The following 13 crystals of space group R-3 were calculated with vdW-DF-cx in SIESTA. The table gives their band gap and volume per atom.

| crystal | band gap (eV) | volume per atom (Å³) |
|---|---|---|
| LiVO3 | 2.60 | 9.8 |
| LiTaO3 | 4.42 | 11.2 |
| La2ScAlO6 | 4.31 | 12.0 |
| LiAsF6 | 4.52 | 12.0 |
| La2AlInO6 | 4.00 | 12.5 |
| Sr2TaBiO6 | 2.40 | 14.9 |
| TiTa6 | 0.00 | 17.6 |
| ScCu3Se3 | 0.95 | 18.4 |
| PTe3H | 0.00 | 22.6 |
| AsTe3H | 0.00 | 23.9 |
| TlMo6Te8 | 0.00 | 25.7 |
| LiBi6Se8 | 0.00 | 27.8 |
| LaI3 | 2.66 | 46.2 |

The largest and smallest values of volume per atom are found for LaI3 (46.2 Å³) and LiVO3 (9.8 Å³) respectively. There is an inverse tendency: where the band gap is larger, the volume per atom is usually smaller. The tendency does not hold for LaI3 and TiTa6. Although LaI3 has a larger band gap (2.66 eV against 0.00 eV), its volume per atom is larger (46.2 Å³ against 17.6 Å³).